## Minimum direct gap and ionisation energy for a set of films that contain phosphorus

For 16 films that contain phosphorus, minimum direct gap and ionisation energy were calculated with revPBE using GPAW. The results are given below. The geometries were taken from a previous relaxation with PBE.

```
crystal          crystal structure                    film  minimum direct gap (eV)  ionisation energy (eV)
GaInP2(11-20)                 P3m1                   4.0 Å                     2.07                     5.6
AlInAsP(11-20)                 R3m                   4.1 Å                     2.03                     5.5
Al4GaAs2P3(100)               Imm2                   7.9 Å                     1.41                     5.5
AlGaInP3(11-20)               P3m1                   8.0 Å                     1.68                     5.4
AlGa4P5(100)                  Imm2                   7.8 Å                     1.43                     5.4
AlIn3P4(010)                    Cm                   4.1 Å                     2.21                     5.4
GaPSe4(100)                    I-4                   9.0 Å                     1.43                     5.4
GaP(110)               zinc blende                   7.8 Å                     1.94                     5.3
Ga3As2P(100)                  Imm2                   4.0 Å                     1.97                     5.2
Ga4SbAsP2(100)                   –  8 Å, Sb at the surface                     1.77                     5.1
InP(10-10)                wurtzite                  14.6 Å                     0.93                     5.1
GaInAsP(11-20)                 R3m                   8.3 Å                     1.28                     5.1
AlGaSbP(11-20)                P3m1                   6.2 Å                     0.89                     5.0
AlGa2P2N(100)                 Imm2                   5.5 Å                     0.47                     4.9
InBP2(11-20)                   R3m                   7.4 Å                     0.80                     4.9
AlInSbP(11-20)                 R3m                   6.4 Å                     0.23                     4.9
```

The largest minimum direct gap in the table belongs to AlIn3P4(010) (2.21 eV), the smallest to AlInSbP(11-20) (0.23 eV). Minimum direct gap and ionisation energy tend to move together here. Crystals with a larger minimum direct gap mostly show a higher ionisation energy.

Ga3As2P(100) and Al4GaAs2P3(100) do not follow this tendency. Ga3As2P(100) has the larger minimum direct gap (1.97 eV against 1.41 eV), but its ionisation energy is lower (5.2 eV against 5.5 eV). Of the crystals listed, 3 contain antimony. Their mean minimum direct gap is 0.96 eV, against 1.51 eV for the others.